Calculated values (optB88-vdW, SIESTA) of the density, band gap and mean nearest-neighbour distance are tabulated for 8 crystals of three elements. The mean atomic mass is not a calculated result. It follows from the formula.

<table>
<tr><th>crystal</th><th>density (g/cm³)</th><th>band gap (eV)</th><th>mean nearest-neighbour distance (Å)</th><th>mean atomic mass (u)</th></tr>
<tr><td>ZrTiO4 (Cmmm)</td><td>4.75</td><td>2.02</td><td>2.00</td><td>34</td></tr>
<tr><td>TiBr2F2 (Cmmm)</td><td>3.35</td><td>0.40</td><td>2.14</td><td>49</td></tr>
<tr><td>Zr3HfSi8 (Amm2)</td><td>5.49</td><td>0.00</td><td>2.60</td><td>56</td></tr>
<tr><td>GaInP2 (R3m)</td><td>4.24</td><td>0.38</td><td>2.45</td><td>62</td></tr>
<tr><td>Zr2TeS3 (P3m1)</td><td>4.48</td><td>0.00</td><td>2.64</td><td>68</td></tr>
<tr><td>CaCdSn2 (P4/mmm)</td><td>6.18</td><td>0.00</td><td>3.31</td><td>97</td></tr>
<tr><td>Hg7Se3S4 (R3m)</td><td>7.36</td><td>0.00</td><td>2.63</td><td>126</td></tr>
<tr><td>InPt5P (P4/mmm)</td><td>16.22</td><td>0.00</td><td>2.58</td><td>160</td></tr>
</table>

The mean nearest-neighbour distance and the band gap tend to move in opposite directions. The mean nearest-neighbour distance ranges from 2.00 Å for ZrTiO4 to 3.31 Å for CaCdSn2.